This table gives the maximum zone-centre phonon frequency without LO shift and volume per atom of 11 crystals of space group P4/nmm. The values come from PET-OMat-S calculations run in UPET 0.3.1.

<table>
<tr><th>crystal</th><th>max. phonon at Γ, no LO shift (cm⁻¹)</th><th>volume per atom (Å³)</th></tr>
<tr><td>TaAlN</td><td>635.39</td><td>13.4</td></tr>
<tr><td>YMnAl</td><td>324.06</td><td>20.5</td></tr>
<tr><td>Cu2Ag</td><td>220.23</td><td>14.4</td></tr>
<tr><td>NiPtAs</td><td>246.24</td><td>14.5</td></tr>
<tr><td>InFe2Co4Ge</td><td>271.60</td><td>12.6</td></tr>
<tr><td>SmBiTe</td><td>119.23</td><td>31.3</td></tr>
<tr><td>MnInGe</td><td>227.74</td><td>17.8</td></tr>
<tr><td>TaNbN</td><td>575.84</td><td>13.4</td></tr>
<tr><td>MnCdSb2</td><td>178.97</td><td>23.2</td></tr>
<tr><td>HfSiSe</td><td>328.88</td><td>18.4</td></tr>
<tr><td>NaSnSb</td><td>162.43</td><td>34.3</td></tr>
</table>

NaSnSb has the largest volume per atom, with 34.3 Å³. InFe2Co4Ge has the smallest, with 12.6 Å³. As a rule, a larger volume per atom comes with a lower maximum zone-centre phonon frequency without LO shift. The trend is clear but not strict. YMnAl and Cu2Ag form an exception. The volume per atom of YMnAl is 20.5 Å³, against 14.4 Å³ for Cu2Ag. The maximum zone-centre phonon frequency without LO shift of YMnAl is 324.06 cm⁻¹, which is higher than the 220.23 cm⁻¹ of Cu2Ag.